# Table of crystals of space group I4/mcm that contain fluorine with effective electron mass, lattice parameter a and density

We calculate effective electron mass, lattice parameter a and density for 7 crystals of space group I4/mcm that contain fluorine with PBE, running GPAW, and list the results below. Mean atomic mass needs no calculation. The formula fixes it.

| crystal | electron mass (mₑ) | a (Å) | mean atomic mass (u) | density (g/cm³) |
|---|---|---|---|---|
| AgAuF4 | 1.7 | 5.882 | 63 | 6.65 |
| PdPbF4 | 1.2 | 5.992 | 65 | 6.60 |
| KTlF4 | 0.7 | 5.643 | 53 | 5.32 |
| BaPdF4 | 1.8 | 6.276 | 53 | 4.89 |
| SrPdF4 | 1.9 | 5.931 | 45 | 4.72 |
| KAuF4 | 3.3 | 6.217 | 52 | 4.64 |
| KInF4 | 0.6 | 5.398 | 38 | 4.18 |

Among these crystals, AgAuF4 shows the highest density (6.65 g/cm³), while KInF4 shows the lowest (4.18 g/cm³). The table shows the mean atomic mass mostly following the density: higher density, higher mean atomic mass. AgAuF4 and PdPbF4 do not fit the tendency. With the higher density (6.65 g/cm³ against 6.60 g/cm³), AgAuF4 still has the lower mean atomic mass (63 u against 65 u). Mean atomic mass over volume per atom gives the density. In units of u and Å³, the quotient needs a factor of 1.6605 to give g/cm³.